Computed values for crystals that contain palladium: elastic constant C12, Poisson's ratio and Young's modulus

The elastic constant C12, Poisson's ratio and Young's modulus of 7 crystals that contain palladium are shown below. They were computed with SIESTA at the vdW-DF-cx level. The calculations say nothing about whether every crystal here can be made. Some have so far been described only on paper.

| crystal | structure | C12 (GPa) | Poisson's ratio | Young's modulus (GPa) |
|---|---|---|---|---|
| LiHfAlPd | F-43m | 97.5 | 0.259 | 180.12 |
| ScPdP | half-Heusler | 113.2 | 0.353 | 113.41 |
| ScPdAs | half-Heusler | 94.7 | 0.341 | 105.11 |
| Li2InPd | F-43m | 59.4 | 0.347 | 59.06 |
| LiTiAlPd | F-43m | 93.6 | 0.244 | 186.67 |
| LiMgPdSn | F-43m | 63.2 | 0.281 | 98.56 |
| LiZrAlPd | F-43m | 92.5 | 0.255 | 178.40 |

- The Poisson's ratio and the Young's modulus tend to move in opposite directions. A higher Poisson's ratio usually goes with a lower Young's modulus.
- ScPdP goes against this tendency when set beside LiMgPdSn. Its Poisson's ratio is higher (0.353 against 0.281). Its Young's modulus is higher (113.41 GPa against 98.56 GPa).
- The table holds 3 crystals that contain aluminium. The mean Poisson's ratio is 0.253 for these and 0.331 for the rest.